Calculated values of band gaps across crystals that contain sulfur

What follows is a table of band gaps for 17 crystals that contain sulfur, computed with VASP 6.6.1 at the HSE06 level. The crystal structures used here had already been relaxed with r2SCAN before these calculations were run. The mean atomic mass is included for reference and comes from the formula, not from the calculations.

```
crystal              band gap (eV)  mean atomic mass (u)
Pb8Te4SeS3 (I4/mmm)          0.514                   146
Hg4PbSe2S3 (I4mm)            0.000                   126
Sn2Pb2Se3S (I4/mmm)          0.000                   115
Au2Pd10SeS (I4/mmm)          0.000                   112
OsS2 (Pnnm)                  0.975                    85
Ta2S5 (Cmmm)                 0.000                    75
PtSnS4 (P2/m)                0.502                    74
Ag3AsS3 (R3c)                1.923                    71
Ba3As2S8 (P-3m1)             2.306                    63
GaInS2 (I4/mcm)              0.000                    62
Ba3AsPS8 (P3m1)              2.455                    60
MgCdS2 (I-42d)               3.249                    50
AlAgS2 (P6_3/mmc)            2.597                    50
AlCuS2 (P6_3/mmc)            2.444                    39
CaS (rock salt)              3.434                    36
CuBS2 (I-42d)                2.789                    35
SO3 (R-3c)                   3.527                    20
```

The mean atomic mass hardly separates Ba3As2S8 (63 u) from GaInS2 (62 u), while the band gap does: 2.306 eV against 0.000 eV. The mean atomic masses and band gaps in the table broadly move in opposite directions, so that a crystal with a higher mean atomic mass usually has a smaller band gap. One departure from this trend is OsS2: its mean atomic mass of 85 u is higher than that of GaInS2 (62 u), yet its band gap, 0.975 eV, is larger than the 0.000 eV of GaInS2. The mean band gap is 0.129 eV among the 4 crystals that contain selenium and 2.015 eV among the rest.

Whether every crystal in this set can be made is not something these calculations reveal, and some of the structures exist only on paper.